### Maximum atomic spin moment and mean nearest-neighbour distance of crystals that contain iron

Listed here are the maximum atomic spin moment and mean nearest-neighbour distance of 11 crystals that contain iron. All values were obtained from PBE calculations run in VASP 6.6.1.

| crystal | max. spin moment of an atom (μB) | mean nearest-neighbour distance (Å) |
|---|---|---|
| AlFeBi2O6 (Amm2) | 3.90 | 1.90 |
| AlFeO3 (R3c) | 4.01 | 1.91 |
| Cr3FeO6 (R3) | 3.80 | 1.95 |
| CdFe5O8 (F-43m) | 3.83 | 2.00 |
| ScFeO3 (R32) | 4.02 | 2.03 |
| MnFeNi (Fmm2) | 2.13 | 2.47 |
| MnFeNi5Pt (Imma) | 3.44 | 2.51 |
| Ga2Fe3Co3Ir2 (P4mm) | 2.94 | 2.51 |
| Mn2Fe2Ni3Pd (Pmmm) | 3.38 | 2.54 |
| LaMnFeGe2 (I-4m2) | 2.86 | 2.58 |
| Zn5FeTe6 (P3m1) | 3.19 | 2.66 |

A larger maximum atomic spin moment mostly goes together with a smaller mean nearest-neighbour distance in this table. A counterexample is given by Mn2Fe2Ni3Pd and MnFeNi. Although Mn2Fe2Ni3Pd has the larger maximum atomic spin moment (3.38 μB against 2.13 μB), a larger mean nearest-neighbour distance is obtained for it (2.54 Å against 2.47 Å). This is also observed for ScFeO3 and AlFeBi2O6. Here, ScFeO3 is found to have the larger maximum atomic spin moment of the two (4.02 μB, against 3.90 μB for AlFeBi2O6), but a mean nearest-neighbour distance of 2.03 Å, which is larger than the 1.90 Å of AlFeBi2O6.

Not all of these crystals are necessarily accessible in practice. Such calculations cannot show this, and some of the structures are hypothetical.